Below are 14 crystals of space group Pmmm that contain hydrogen with their lattice parameter a and lattice parameter b. The values come from PBEsol calculations run in VASP.

```
crystal   a (Å)  b (Å)
NaCdHBr2  3.703  3.830
KMgHBr2   3.812  3.936
MgAgHBr2  3.610  3.621
ScCrH2    2.970  3.179
RbMgHBr2  3.856  4.017
NaZnHF2   2.969  3.229
NaZnHBr2  3.512  3.737
NaZnHCl2  3.411  3.531
ScVH2     2.883  3.017
ZrTiH2    3.025  3.104
ScCoH2    2.739  3.243
NaZnHI2   3.707  4.033
ScTaH2    3.021  3.024
NaMgHBr2  3.710  3.763
```

There is a broad trend in the table. A larger lattice parameter a tends to go with a larger lattice parameter b, though not in every case. ScTaH2 and ScCoH2 go against this. Although ScTaH2 has the larger lattice parameter a of the two (3.021 Å and 2.739 Å), its lattice parameter b of 3.024 Å is smaller than the 3.243 Å of ScCoH2.